# Computed volume per atom and density for crystals that contain tin

For 16 crystals that contain tin, the volume per atom and density were calculated with HSE12s using the unnamed code. The results are tabulated below. Unlike the other columns, the mean atomic mass followed directly from the formula.

| crystal | structure | mean atomic mass (u) | volume per atom (Å³) | density (g/cm³) |
|---|---|---|---|---|
| Ti3SnO8 | Immm | 32.53 | 10.57 | 5.111 |
| TiSnO4 | I4_1md | 38.43 | 10.99 | 5.808 |
| TiSn3O8 | Immm | 44.33 | 11.40 | 6.459 |
| SnO2 | rutile | 50.24 | 11.80 | 7.067 |
| Rh7Sn | Fm-3m | 104.89 | 14.04 | 12.408 |
| Cu4PdSn | C2 | 79.89 | 14.17 | 9.361 |
| Cu4AuSn | C2 | 94.98 | 14.71 | 10.720 |
| NiAuSn | I4/mmm | 124.79 | 17.18 | 12.065 |
| NiAgSn | I4/mmm | 95.09 | 17.57 | 8.989 |
| Ag2Au6Sn | Imm2 | 168.47 | 18.17 | 15.395 |
| Ag4Au4Sn | Imm2 | 148.67 | 18.25 | 13.528 |
| Ag7AuSn | Imm2 | 118.97 | 18.37 | 10.753 |
| Ag5Sn | R32 | 109.68 | 18.73 | 9.725 |
| CaCu2Sn2 | C2/m | 80.92 | 21.64 | 6.210 |
| CaAu2Sn2 | C2/m | 134.29 | 24.58 | 9.073 |
| BaSn2 | CdI2 type | 124.92 | 35.76 | 5.800 |

The largest volume per atom in the table was found for BaSn2, at 35.76 Å³. The smallest volume per atom was that of Ti3SnO8, at 10.57 Å³. Crystals with a larger volume per atom mostly had a higher mean atomic mass as well. CaCu2Sn2 and NiAuSn were one exception. Although CaCu2Sn2 had the larger volume per atom (21.64 Å³, against 17.18 Å³ for NiAuSn), its mean atomic mass of 80.92 u was lower than the 124.79 u of NiAuSn.